Results for films with (001) faces: electron affinity, ionisation energy and band gap

Below are 9 films with (001) faces with their electron affinity, ionisation energy and band gap, each calculated with PW91 using GPAW 26.7.0. A separate method, PBE, supplies the relaxed crystal structures used here.

```
crystal         crystal structure    film  electron affinity (eV)  ionisation energy (eV)  band gap (eV)
BaWO4(001)                 I4_1/a   9.7 Å                   2.535                     7.0            4.5
SiO2(001)                P4_12_12   8.8 Å                   3.918                     7.9            4.0
MgO(001)                rock salt   8.5 Å                   1.754                     5.3            3.5
ZnF2(001)                  rutile   7.9 Å                   4.236                     7.8            3.5
HfO2(001)                  rutile   8.1 Å                   2.119                     5.3            3.2
NaLuO2(001)              I4_1/amd  10.1 Å                   1.516                     4.3            2.8
Sc2AlN3(001)               I4/mmm   6.5 Å                   2.257                     3.1            0.8
WSBr(001)                   F-43m  10.1 Å                   3.954                     4.7            0.7
Co2SbAsS2(001)               P2_1  17.2 Å                   4.557                     4.9            0.3
```

The band gap ranges from 0.3 eV for Co2SbAsS2(001) to 4.5 eV for BaWO4(001). In most pairs of crystals, the one with the higher ionisation energy also has the larger band gap. Against the trend, the band gap of Co2SbAsS2(001) is smaller than that of NaLuO2(001), 0.3 eV against 2.8 eV, although its ionisation energy is higher, 4.9 eV against 4.3 eV. Among the crystals that contain oxygen, 5 in number, the band gap averages 3.6 eV. Among the rest it averages 1.3 eV.